Computed minimum optical phonon frequency, maximum zone-centre phonon frequency without LO shift, electron mean free path at 300 K and basal-plane Drude plasma energy of crystals that contain titanium

Each row is one of 16 crystals that contain titanium. The columns give the minimum optical phonon frequency, maximum zone-centre phonon frequency without LO shift, electron mean free path at 300 K and basal-plane Drude plasma energy. These are calculated values, obtained with PBEsol in the unnamed plane-wave code.

| crystal | min. optical phonon at Γ (cm⁻¹) | max. phonon at Γ, no LO shift (cm⁻¹) | electron mean free path at 300 K (nm) | basal-plane Drude plasma energy (eV) |
|---|---|---|---|---|
| TiW4 (R-3m) | 158.3 | 292.78 | 22.0 | 5.94 |
| HfTiC2 (P4/mmm) | 227.3 | 652.72 | 16.4 | 3.46 |
| TiGa3 (I4/mmm) | 111.6 | 276.00 | 12.8 | 4.83 |
| Ti2TaRu3 (P4/mmm) | 94.8 | 312.65 | 8.9 | 4.43 |
| TiAl2Ag (P-6m2) | 93.3 | 330.49 | 8.3 | 4.36 |
| TiNbMoC2 (R3m) | 152.2 | 641.05 | 7.8 | 4.12 |
| TiVC2 (R-3m) | 236.6 | 745.42 | 5.0 | 4.69 |
| TiTaMo2 (P4mm) | 123.0 | 281.12 | 4.8 | 6.87 |
| Zr2Ti2SiGe (P4mm) | 115.9 | 360.62 | 4.3 | 3.62 |
| Ti3AlCu2 (P4/mmm) | 111.7 | 322.78 | 4.2 | 4.82 |
| ZrHfTiN3 (I4mm) | 145.4 | 626.28 | 3.8 | 8.01 |
| Ti2NiMo (P4/mmm) | 113.9 | 308.97 | 3.7 | 4.76 |
| HfTi2N3 (I4/mmm) | 162.2 | 619.13 | 3.6 | 7.77 |
| TiNbC2 (P-3m1) | 100.6 | 661.03 | 3.1 | 4.88 |
| YTiGa (P4/nmm) | 95.5 | 251.71 | 2.2 | 2.82 |
| Ti3Mo2 (R-3m) | 152.4 | 251.67 | 2.1 | 3.86 |

Knowing the electron mean free path at 300 K of a crystal here does not help predict its maximum zone-centre phonon frequency without LO shift. The electron mean free path at 300 K is longest for TiW4 and shortest for Ti3Mo2. The values are 22.0 nm and 2.1 nm.